Films with (100) faces: calculated mean nearest-neighbour distance and maximum atomic spin moment

Listed below are mean nearest-neighbour distance and maximum atomic spin moment for 11 films with (100) faces. None of the values is measured, since all come from PBE calculations in VASP.

\begin{tabular}{lrrrr}
\hline
crystal & crystal structure & film & mean nearest-neighbour distance (Å) & max. spin moment of an atom (μB) \\
\hline
LiFeAs(100) & – & 8 Å, Li at the surface & 2.414 & 2.1 \\
Co4Ir(100) & C2/m & 3.6 Å & 2.404 & 1.9 \\
Co2NiIr(100) & – & 10 Å, Co at the surface & 2.437 & 2.0 \\
TiVO4(100) & P-42\_1m & 6.9 Å & 1.836 & 1.5 \\
Co3Ag(100) & I4/mmm & 7.4 Å & 2.461 & 1.8 \\
Ni3Cu(100) & I4/mmm & 7.1 Å & 2.449 & 0.7 \\
AlCo(100) & Pmmn & 8.0 Å & 2.429 & 1.1 \\
Ni2Pt(100) & Immm & 4.0 Å & 2.450 & 0.8 \\
Ni3Pd(100) & Pmmn & 4.2 Å & 2.471 & 0.8 \\
VO2(100) & – & 9 Å, O at the surface & 1.843 & 1.4 \\
MgMn2Ir(100) & Ama2 & 9.0 Å & 2.650 & 3.8 \\
\hline
\end{tabular}

Within this table, the mean nearest-neighbour distance and the maximum atomic spin moment show no evident correlation. The maximum atomic spin moment ranges from 0.7 μB for Ni3Cu(100) to 3.8 μB for MgMn2Ir(100). Crystals that contain iridium number 3 in this table. Their mean maximum atomic spin moment is 2.6 μB, compared with 1.3 μB for the others. Co2NiIr(100) and Ni3Cu(100) have nearly the same mean nearest-neighbour distance, 2.437 Å and 2.449 Å. Their maximum atomic spin moments differ clearly, at 2.0 μB and 0.7 μB.